For 6 crystals of four elements, the density of states near the Fermi level and Fermi velocity were calculated in GPAW with local orbitals at the PBEsol level and are listed in the table. Structure relaxation was done earlier, with r2SCAN. Calculations of this kind do not show whether all of these crystals can be made. Some exist only on paper.

| crystal | structure | DOS within 0.2 eV of the Fermi level (states/eV per atom) | mean Fermi velocity (×10⁵ m/s) |
|---|---|---|---|
| TiAlCuPt | F-43m | 0.39 | 2.6 |
| NbAlCuPt | F-43m | 0.62 | 4.0 |
| TaAlCuPt | F-43m | 0.50 | 4.6 |
| HgPbSeS | P4/mmm | 0.29 | 5.8 |
| ZnPbSeS | P4/mmm | 0.21 | 7.0 |
| LiMgPdSn | F-43m | 0.27 | 9.9 |

The Fermi velocity is highest for LiMgPdSn and lowest for TiAlCuPt, with values of 9.9 ×10⁵ m/s and 2.6 ×10⁵ m/s. The density of states near the Fermi level and the Fermi velocity tend to move in opposite directions: where the density of states near the Fermi level is higher, the Fermi velocity is usually lower. The tendency does not hold for NbAlCuPt and TiAlCuPt. With a density of states near the Fermi level of 0.62 states/eV per atom against 0.39 states/eV per atom, NbAlCuPt still has a Fermi velocity of 4.0 ×10⁵ m/s, which is higher than the 2.6 ×10⁵ m/s of TiAlCuPt. Among the 3 crystals that contain copper, the Fermi velocity averages 3.7 ×10⁵ m/s. The other crystals average 7.6 ×10⁵ m/s.